Change in volume per atom and distance to the site's neighbours of point defects in crystals that contain hafnium

The values of change in volume per atom and distance to the site's neighbours below were calculated, not measured. They cover 7 point defects in crystals that contain hafnium and were obtained with MACE-MPA-0 in MACE.

```
crystal    crystal structure                     defect  change in volume (%)  mean distance to neighbours (Å)
Hf2TiVO8                  Cm                    4.17% N                   0.3                           1.9644
HfPtSi          half-Heusler                   12.5% Co                  -2.0                           2.5259
Zr2HfTiO8               C222                      25% V                  -2.6                           1.9993
HfTi3Si4                  Pm                   12.5% Ge                   1.0                           2.6441
Hf4Ni7Ge6              Im-3m                   7.14% Pd                   1.2                           2.5846
HfTiO4                  P2_1                   12.5% Nb                   0.6                           2.0847
HfSnS4                  Imma  I-doped, cell of 24 atoms                   3.9                           3.0485
```

On the whole, the distance to the site's neighbours follows the change in volume per atom upward. The tendency does not hold for Hf2TiVO8 with 4.17% N and HfPtSi with 12.5% Co. Hf2TiVO8 with 4.17% N has a larger change in volume per atom (0.3 % vs. -2.0 %). Its distance to the site's neighbours is nonetheless smaller (1.9644 Å vs. 2.5259 Å). The largest distance to the site's neighbours belongs to I-doped HfSnS4. The smallest belongs to Hf2TiVO8 with 4.17% N.